The following table summarizes the maximum atomic spin moments of 20 crystals that contain iron, as calculated with GPAW at the PBEsol level. The structures used here were obtained from a preceding relaxation with PBE. Unlike the other columns, the mean atomic mass is determined by the composition alone and was not calculated.

```
crystal,mean atomic mass (u),max. spin moment of an atom (μB)
Fe2O3 (R-3c),31.9,0.95
Li4Fe3MoP4 (Amm2),34.6,1.28
Sc2GaFe3 (P6_3/mmc),54.5,1.60
Mn2Fe3 (C2/m),55.5,2.12
Fe3Si (Pm-3n),48.9,2.15
Fe2SeS (P2_1/m),55.7,2.52
Fe3Pt3SbAs2 (P-62m),113.8,2.61
Fe9PdPt2 (P4/mmm),83.3,2.74
FeNiPtW (P4mm),123.4,2.80
BaFeAgAs2 (I-4m2),90.2,2.80
Fe2SO (R-3m),39.9,3.03
MnFe2Ni9 (P4/mmm),57.9,3.18
Mg2CrFe (P4/mmm),39.1,3.29
Fe3Bi3S8 (R-3m),75.1,3.48
FeNiO2 (R-3m),36.6,3.60
Fe3O4 (Fd-3m),33.1,3.65
AlFeBi2O6 (R3),59.7,3.88
La4Al3FeO12 (Im-3m),44.2,3.91
MnFeP2O6 (R3),26.9,4.23
MnFeS2O8 (C2/m),25.2,4.41
```

The smallest maximum atomic spin moment is obtained for Fe2O3, with 0.95 μB, and the largest for MnFeS2O8, with 4.41 μB. No clear relation between the mean atomic mass and the maximum atomic spin moment is apparent in this table. For the 8 crystals that contain oxygen, the maximum atomic spin moment averages 3.46 μB, against 2.55 μB for all other entries.